Calculations with PBE in VASP give the density of states near the Fermi level and volume per atom of the 10 crystals of four elements listed in the table below. Unlike the other columns, the mean atomic mass is not calculated but follows from the formula alone.

```
crystal             DOS within 0.2 eV of the Fermi level (states/eV per atom)  volume per atom (Å³)  mean atomic mass (u)
NiPdPt2Ge4 (Pm)                                                         0.312                 16.07                 105.7
HfCdAu2Sn2 (R3m)                                                        0.242                 23.61                 153.7
TiTa2NbRu4 (Cmmm)                                                       0.921                 15.64                 113.4
TiMo3CN3 (P3m1)                                                         0.585                 10.15                  48.7
CrWMoC2 (R3m)                                                           0.624                 10.99                  71.2
HfTaIn2Si2 (P-3m1)                                                      0.482                 18.66                 107.5
InNiPdSn (P3m1)                                                         0.532                 20.77                  99.7
ZrHfCrN3 (P3m1)                                                         0.332                 10.84                  60.6
Al3CoNiPt (P4mm)                                                        0.499                 12.81                  65.6
GaIn3Ag3Au (Amm2)                                                       0.324                 20.53                 116.8
```

The volume per atom spans a range from 10.15 Å³ for TiMo3CN3 up to 23.61 Å³ for HfCdAu2Sn2. Crystals with a higher mean atomic mass tend to have a larger volume per atom as well, though the rule is not without exceptions. TiTa2NbRu4 is an exception: its mean atomic mass is higher than that of InNiPdSn (113.4 u against 99.7 u), yet its volume per atom is smaller, 15.64 Å³ against 20.77 Å³.